## Volume per atom and maximum zone-centre phonon frequency without LO shift of crystals of two elements

Each row is one of 14 crystals of two elements. The columns give the volume per atom and maximum zone-centre phonon frequency without LO shift. These are calculated values (r2SCAN, the unnamed code).

```
crystal     structure  volume per atom (Å³)  max. phonon at Γ, no LO shift (cm⁻¹)
Pd3Pt      Cu3Au type                14.963                                   217
SiO2           C222_1                14.882                                  1259
TaMo        CsCl type                16.618                                   228
Cu2O     antifluorite                11.001                                    85
InAs         wurtzite                28.500                                   212
CO2          P4_12_12                 7.493                                  1265
CdSe      zinc blende                28.843                                   163
SnS              Pnma                25.530                                   294
Cu2Se           Pn-3m                23.117                                   334
PtRh3      Cu3Au type                14.096                                   227
SiO2         P4_12_12                14.318                                  1199
GaN         rock salt                 9.374                                   252
SiGe            P-6m2                21.395                                   489
FeMo        CsCl type                13.740                                   200
```

Of all crystals in the table, CdSe has the largest volume per atom (28.843 Å³). CO2 has the smallest volume per atom (7.493 Å³). Volume per atom and maximum zone-centre phonon frequency without LO shift seem unrelated in this set of crystals. Neither follows the other in a clear way. Of the crystals listed, 4 contain oxygen. Their volume per atom averages 11.924 Å³, against 19.618 Å³ for the others.